# Maximum atomic spin moments of crystals that contain iron

For 12 crystals that contain iron, the maximum atomic spin moments listed here come from calculations with PBE, carried out in GPAW. The structures themselves were not optimized in this step but had already been relaxed with PBEsol. One column stands apart: the mean atomic mass is read off the formula, not obtained from the calculations.

```
crystal    structure  max. spin moment of an atom (μB)  mean atomic mass (u)
Fe3CoB4         C222                             1.459                  33.7
GaFeO3           R3c                             3.980                  34.7
AlFe3B         Pm-3m                             1.460                  41.1
FeP             Pnma                             0.604                  43.4
LaFeAs2O6        R3m                             3.925                  44.1
Fe2NiPtB4         Pm                             0.519                  51.1
Hf2NbFeO8       Cmm2                             3.971                  52.8
Fe3Ni5          Amm2                             2.495                  57.6
Fe3Co4Ni5       Pmm2                             2.744                  58.1
Y3Fe2         P6_3/m                             1.059                  75.7
FeMo            Cmme                             2.237                  75.9
FeBi            Cmcm                             2.091                 132.4
```

In this set of crystals, the mean atomic mass does not appear to depend in any clear way on the maximum atomic spin moment. The 3 crystals in the table that contain oxygen have a mean maximum atomic spin moment of 3.959 μB, compared with 1.630 μB for the rest. At one end of the range stands GaFeO3, whose maximum atomic spin moment of 3.980 μB is the largest here. At the other end is Fe2NiPtB4, with 0.519 μB.